### Computed effective electron masses of crystals that contain antimony

Gathered in the table are 10 crystals that contain antimony, together with their effective electron masses as calculated with CP2K using LDA. Structural relaxation preceded the calculations and was performed with PBE+D3(BJ). Mean atomic masses are included for reference and follow from the formulas rather than from any calculation.

| crystal | structure | electron mass (mₑ) | mean atomic mass (u) |
|---|---|---|---|
| AgSbH4O4 | P2/m | 0.51 | 29.8 |
| SbPN2Cl4 | Cm | 1.30 | 40.3 |
| SbAs7S12 | Pm | 0.36 | 51.5 |
| Sb7AsS12 | Pm | 0.43 | 65.6 |
| Sb2S3 | Pnma | 0.53 | 67.9 |
| Sb8SeS11 | Pm | 0.45 | 70.3 |
| Sb2SeS2 | Pnma | 0.35 | 77.3 |
| SbSI | Pnma | 0.31 | 93.6 |
| Sb4Te3Se3 | Pm | 0.25 | 110.7 |
| Sb2Te3 | Pnma | 0.20 | 125.3 |

At one end of the range of effective electron masses stands SbPN2Cl4 with 1.30 mₑ, at the other Sb2Te3 with 0.20 mₑ. The data suggest that the mean atomic mass is generally lower in crystals whose effective electron mass is larger. A counterexample is provided by Sb2S3, whose effective electron mass is larger than that of SbAs7S12 (0.53 mₑ against 0.36 mₑ) while its mean atomic mass is higher (67.9 u against 51.5 u).